Results for crystals of space group Amm2 that contain phosphorus: band gap, volume per atom and lattice parameter b

Scope: 8 crystals of space group Amm2 that contain phosphorus. Quantities: band gap, volume per atom and lattice parameter b. Method: PBEsol, run in ABINIT 10.8.3.

```
crystal	band gap (eV)	volume per atom (Å³)	b (Å)
Ga2In2Sb3P	0.000	29.190	8.6695
Al2Ga2Sb3P	0.000	26.576	8.4506
AlGa2InP4	1.052	21.496	7.8541
Al4AsP3	1.208	21.095	7.8158
Al3GaAsP3	1.165	21.027	7.8078
AlGa3AsP3	1.190	20.858	7.7871
Ga4AsP3	1.250	20.756	7.7743
AlGa3P4	1.450	20.264	7.7124
```

The extremes of lattice parameter b are 8.6695 Å for Ga2In2Sb3P and 7.7124 Å for AlGa3P4. Ranking the crystals by volume per atom reproduces their ranking by lattice parameter b exactly. Averaged over the 4 crystals that contain arsenic, the lattice parameter b is 7.7963 Å. Over the remaining crystals it is 8.1716 Å.